### Point defects in crystals that contain zirconium: calculated density of states near the Fermi level and maximum shift of a host atom

The table lists the density of states near the Fermi level and maximum shift of a host atom of 7 point defects in crystals that contain zirconium, which we calculate with PBEsol in VASP 6.6.1.

```
crystal   crystal structure                                               defect  DOS within 0.4 eV of the Fermi level (states/eV per atom)  max. shift of a host atom (Å)
ZrNb2           cubic Laves                         Nb vacancy, cell of 23 atoms                                                        1.3                          0.406
Zr3Hf2Pb              P-6m2                    Zr interstitial, cell of 25 atoms                                                        0.9                          1.751
Zr2N               P4_2/mnm                          N vacancy, cell of 23 atoms                                                        0.6                          0.087
Zr2CuSb3              P-4m2                         Zr vacancy, cell of 23 atoms                                                        0.6                          0.203
ZrMoN2                P-6m2  N vacancy (next to 3 Mo and 2 Zr), cell of 31 atoms                                                        0.4                          0.137
ZrTa7C8              I4/mmm           Ta vacancy (site 2 of 3), cell of 31 atoms                                                        0.3                          0.078
Zr4HfN5                I4/m                         Zr vacancy, cell of 29 atoms                                                        0.3                          0.125
```

The Zr interstitial in Zr3Hf2Pb has the largest maximum shift of a host atom in the table, 1.751 Å, and the Ta vacancy in ZrTa7C8 has the smallest maximum shift of a host atom, 0.078 Å. Sorting the rows by maximum shift of a host atom shows that the density of states near the Fermi level mostly grows along with it, so a larger maximum shift of a host atom tends to mean a higher density of states near the Fermi level. The tendency does not hold for the N vacancy in ZrMoN2 and the N vacancy in Zr2N. Although the N vacancy in ZrMoN2 has the larger maximum shift of a host atom of the two, 0.137 Å against 0.087 Å, its density of states near the Fermi level of 0.4 states/eV per atom is lower than the 0.6 states/eV per atom of the N vacancy in Zr2N.